# Survey of gap between filled and empty levels and defect formation energy in point defects in crystals that contain oxygen

We ran r2SCAN calculations in GPAW 26.7.0 for 8 point defects in crystals that contain oxygen. The table gives the resulting gap between filled and empty levels and defect formation energy for each of them.

\begin{tabular}{lrrrr}
\hline
crystal & crystal structure & defect & gap between filled and empty levels (eV) & defect formation energy (eV) \\
\hline
ScAl3O6 & Cm & O vacancy (next to 2 Al and 1 Sc), cell of 29 atoms & 2.013 & 6.7 \\
BiSbO4 & C2/c & Bi-on-Sb antisite, cell of 36 atoms & 2.651 & 2.7 \\
MgZn2O3 & Cmc2\_1 & Zn-on-Mg antisite, cell of 24 atoms & 1.771 & 2.4 \\
GeSnO4 & P2/c & H interstitial, cell of 25 atoms & 0.000 & 1.9 \\
MgZn3O4 & Pmm2 & Zn-on-Mg antisite, cell of 32 atoms & 1.579 & 2.4 \\
Mg2TiSiO6 & R3 & Mg vacancy (site 2 of 2), cell of 39 atoms & 0.000 & 9.4 \\
KNaNbSbO6 & F-43m & Na vacancy, cell of 39 atoms & 0.000 & 4.6 \\
ZnCd5O6 & P-3m1 & Cd vacancy (site 1 of 3), cell of 35 atoms & 0.000 & 4.6 \\
\hline
\end{tabular}

There is no clear link between the defect formation energy and the gap between filled and empty levels in these results.